Net spin moments per atom of crystals of three elements

For 19 crystals of three elements, the net spin moments per atom were calculated with PBE using GPAW 26.7.0, and the results are collected in the table below. The mean atomic mass is not a calculated result but follows directly from the chemical formula.

| crystal | structure | mean atomic mass (u) | net moment per atom (μB) |
|---|---|---|---|
| KTiH3 | cubic perovskite | 18.00 | 0.000 |
| Mn2BiBr | P-6m2 | 99.69 | 0.000 |
| ZnCuO2 | Ima2 | 40.23 | 0.093 |
| RbFe2S3 | Cmcm | 48.89 | 0.156 |
| NiBiO3 | R3c | 63.13 | 0.158 |
| Co3Bi2Te2 | C2/m | 121.42 | 0.200 |
| Ni2CuO3 | Cmcm | 38.15 | 0.591 |
| RbVCl3 | P6_3/mmc | 48.55 | 0.600 |
| MgMnGe | P4/nmm | 50.62 | 0.681 |
| CrAuS2 | R-3m | 78.27 | 0.750 |
| Mn3Au3O8 | R32 | 63.12 | 0.783 |
| FeNiAu2 | P4/mmm | 127.12 | 0.813 |
| ZnCr2S4 | spinel | 42.52 | 0.857 |
| HfMn6Sn6 | P6/mmm | 93.88 | 1.000 |
| Cr2CoO4 | spinel | 32.42 | 1.285 |
| Cr2SbAs | P-6m2 | 75.17 | 1.345 |
| Fe3PO7 | R3m | 28.23 | 1.364 |
| MnClF | half-Heusler | 36.46 | 1.667 |
| Fe5CuPt2 | Cmmm | 91.62 | 1.831 |

- Cr2SbAs and Fe3PO7 have almost the same net spin moment per atom (1.345 μB and 1.364 μB) but a clearly different mean atomic mass (75.17 u and 28.23 u).
- Within this set, knowing the net spin moment per atom of a crystal says little about its mean atomic mass.
- Averaged over the 3 crystals that contain bismuth, the net spin moment per atom is 0.119 μB. For the remaining crystals the average is 0.864 μB.